The table below lists lattice parameter b and formation energy for 17 crystals of space group Pm. All values were calculated with PET-MAD-S 1.6+D3(BJ) in UPET 0.3.1.

```
crystal,b (Å),formation energy (eV/atom)
Cd3HgSe3S,4.2827,-0.641
Bi2Sb2Te5S,4.2707,-0.233
In6SbAsP4,4.2376,-0.310
Cd3HgSeS3,4.2017,-0.677
Al2In2SbAs2P,4.1796,-0.389
InSb3Te4Se2,4.1684,-0.291
ScSb3Te4Se2,4.1208,-0.568
In4Se3S,4.0851,-0.674
Al5GaAs6,3.9977,-0.572
Sb8Se5S7,3.9065,-0.343
Ga4Tl4Se7S,3.9017,-0.478
ZrHf3Se3S5,3.6879,-1.767
YAl2Ga4InN8,3.2601,-0.916
Mo4TeSeS6,3.2205,-0.913
W2SeS3,3.2083,-0.919
Si4GeSnN8,3.0048,-0.841
HfSi4GeN8,2.9976,-1.151
```

The highest formation energy belongs to Bi2Sb2Te5S, with -0.233 eV/atom. The lowest belongs to ZrHf3Se3S5, with -1.767 eV/atom. Crystals with a larger lattice parameter b mostly have a higher formation energy as well. It is a tendency, not a strict rule. Cd3HgSeS3 and Sb8Se5S7 go against this. Cd3HgSeS3 has the larger lattice parameter b, 4.2017 Å against 3.9065 Å. Yet its formation energy is lower, -0.677 eV/atom against -0.343 eV/atom. Likewise, Cd3HgSe3S and InSb3Te4Se2 do not follow it. For lattice parameter b, Cd3HgSe3S comes out at 4.2827 Å and InSb3Te4Se2 at 4.1684 Å, so Cd3HgSe3S has the larger lattice parameter b. For formation energy, Cd3HgSe3S gives -0.641 eV/atom and InSb3Te4Se2 gives -0.291 eV/atom, so the formation energy of Cd3HgSe3S is lower. The mean formation energy is -0.356 eV/atom for the 6 crystals that contain antimony. It is -0.868 eV/atom for all others. One limit applies to the whole list. The calculations do not show whether the crystals can be made, and some are only on paper.